Calculated band gaps of crystals that contain silver

For 14 crystals that contain silver, the band gaps were calculated with PW91, using Elk 10.4.9, and the results are collected in the following table. All structures used here had been relaxed beforehand, with r2SCAN. No calculation is needed for the mean atomic mass, which is determined by the formula of each crystal.

| crystal | structure | mean atomic mass (u) | band gap (eV) |
|---|---|---|---|
| ScAg | CsCl type | 76 | 0.00 |
| LiAg | CsCl type | 57 | 0.00 |
| GdAg | CsCl type | 133 | 0.00 |
| Ag2Pb | antifluorite | 141 | 0.00 |
| LaAg | CsCl type | 123 | 0.00 |
| CdAg | CsCl type | 110 | 0.00 |
| AgCl | Cmcm | 72 | 0.43 |
| AgCl | CsCl type | 72 | 0.56 |
| Cd2AgCCl | P4/mmm | 76 | 0.69 |
| AgCl | rock salt | 72 | 0.88 |
| AgCl | zinc blende | 72 | 1.24 |
| ScAgO2 | R-3m | 46 | 2.16 |
| LaScAg2O4 | P2/m | 58 | 2.45 |
| LaAgO2 | R-3m | 70 | 2.97 |

Although the mean atomic mass is almost equal for LiAg (57 u) and LaScAg2O4 (58 u), a clear difference in band gap is found, 0.00 eV compared with 2.45 eV. A tendency can be seen in the table: where the mean atomic mass is higher, the band gap is usually smaller. The trend does not hold for Cd2AgCCl and LiAg: although Cd2AgCCl has the higher mean atomic mass of the two (76 u against 57 u), its band gap of 0.69 eV is larger than the 0.00 eV of LiAg. If the crystals that contain oxygen are taken separately, 3 in number, their mean band gap is found to be 2.53 eV, compared with 0.35 eV for the remainder.